# Calculated mean nearest-neighbour distance and density for crystals of space group I4/mmm that contain oxygen

For 9 crystals of space group I4/mmm that contain oxygen we calculated the mean nearest-neighbour distance and density with PET-OMAD-S in UPET 0.3.1, and the table collects the results. The column with the mean atomic mass needs no calculation at all. You can read it off the formula.

```
crystal       mean nearest-neighbour distance (Å)  density (g/cm³)  mean atomic mass (u)
Bi2SO2                                      2.477            9.224                    96
Sr3Ru2Br2O5                                 2.332            5.826                    59
Cs2HgO2                                     2.311            6.036                   100
RbAgO                                       2.293            4.849                    70
Ba2PbO4                                     2.266            7.338                    78
Ba2IrO4                                     2.197            8.380                    76
La4Ni3O8                                    2.154            7.158                    57
Mg2ZnO3                                     2.106            4.720                    27
Na2La2Ti3O10                                2.007            4.939                    37
```

As a rough pattern, crystals with a higher density also tend to have a higher mean atomic mass, though not every pair follows it. Ba2IrO4 and Cs2HgO2 go against the trend. Ba2IrO4 has the higher density of the two (8.380 g/cm³ versus 6.036 g/cm³), but its mean atomic mass of 76 u is lower than the 100 u we get for Cs2HgO2. You might expect Cs2HgO2 to be denser than Ba2IrO4, given its heavier atoms. But they take up more room, 27.42 Å³ per atom compared with 15.03 Å³, and since density is mean atomic mass over volume per atom, this decides it. If you scan the density column, the top value belongs to Bi2SO2 with 9.224 g/cm³ and the bottom value to Mg2ZnO3 with 4.720 g/cm³. Take RbAgO and Na2La2Ti3O10, with density values of 4.849 g/cm³ and 4.939 g/cm³. Those are nearly the same, but the mean atomic mass comes out as 70 u for RbAgO and 37 u for Na2La2Ti3O10.